### Table of surface energy, band gap and electron affinity for films that contain arsenic

This table gives surface energy, band gap and electron affinity for 11 films that contain arsenic. The values are not measured. They were calculated with PBEsol, using Quantum ESPRESSO 7.5.

```
crystal            crystal structure    film  surface energy (J/m²)  band gap (eV)  electron affinity (eV)
GaAs(110)                zinc blende   6.0 Å                  0.729            0.2                   4.840
AlInAs2(11-20)                   R3m   6.2 Å                  0.676            0.3                   4.835
Ga2In3AsP4(010)                 Imm2   4.1 Å                  0.580            1.2                   3.799
GaB2As3(110)                  Cmc2_1   5.4 Å                  0.960            0.7                   4.566
Ga4InSbAs4(11-20)                R3m   4.1 Å                  0.478            1.4                   3.752
Ga3As2N(100)                    Imm2   5.6 Å                  0.737            0.6                   4.570
Al3Ga2As4P(100)                I-4m2   6.0 Å                  0.840            0.2                   5.074
Al2GaAs2P(010)                  Imm2  17.8 Å                  0.843            0.9                   4.377
Ba2PbAs2(100)                 Cmc2_1   6.7 Å                  0.661            0.4                   3.002
AgAsO2(001)                       C2  18.9 Å                  0.327            2.2                   2.936
Cd2AsCl(11-20)                  P3m1   8.9 Å                  0.144            0.7                   4.489
```

In general, the electron affinity is smaller where the band gap is larger, although there are exceptions. The tendency does not hold for Al2GaAs2P(010) and Ba2PbAs2(100). For Al2GaAs2P(010), the band gap is 0.9 eV and the electron affinity is 4.377 eV. For Ba2PbAs2(100), they are 0.4 eV and 3.002 eV. So Al2GaAs2P(010) has the larger band gap but the larger electron affinity.